### Computed electron affinity, ionisation energy and band gap of selected sheets that contain bismuth

CP2K 2026.2 calculations at the PBE+D4 level gave the electron affinity, ionisation energy and band gap of 9 sheets that contain bismuth shown in the table.

| crystal | form | electron affinity (eV) | ionisation energy (eV) | band gap (eV) |
|---|---|---|---|---|
| BiSbTe3 | 2 layers | 3.7 | 4.10 | 0.42 |
| Bi2Te3 | single layer | 4.4 | 5.38 | 1.02 |
| Bi2Te2Se | 2 layers | 4.5 | 5.00 | 0.55 |
| BiSbTe2Se | 2 layers | 4.5 | 4.97 | 0.46 |
| Bi2As2Te2SeS3 | single layer | 4.5 | 4.99 | 0.46 |
| Bi2S3 | single layer | 4.6 | 6.03 | 1.46 |
| Bi4Te2Se3S | 2 layers | 4.6 | 5.06 | 0.42 |
| Bi2TeSe2 | 2 layers | 4.8 | 5.33 | 0.54 |
| Bi2Se3 | parallel, Se over Se | 5.0 | 5.70 | 0.69 |

The ionisation energy of Bi2Te3 is 5.38 eV and that of Bi2TeSe2 is 5.33 eV, almost equal. Their band gaps differ clearly, 1.02 eV against 0.54 eV. Crystals with a higher ionisation energy mostly also have a larger band gap. The trend is broken by Bi4Te2Se3S and BiSbTe2Se. With 5.06 eV, Bi4Te2Se3S has a higher ionisation energy than BiSbTe2Se with 4.97 eV, but the band gap of Bi4Te2Se3S (0.42 eV) is smaller than that of BiSbTe2Se (0.46 eV). Separating the 6 crystals that contain selenium from the others gives mean band gaps of 0.52 eV and 0.97 eV, respectively.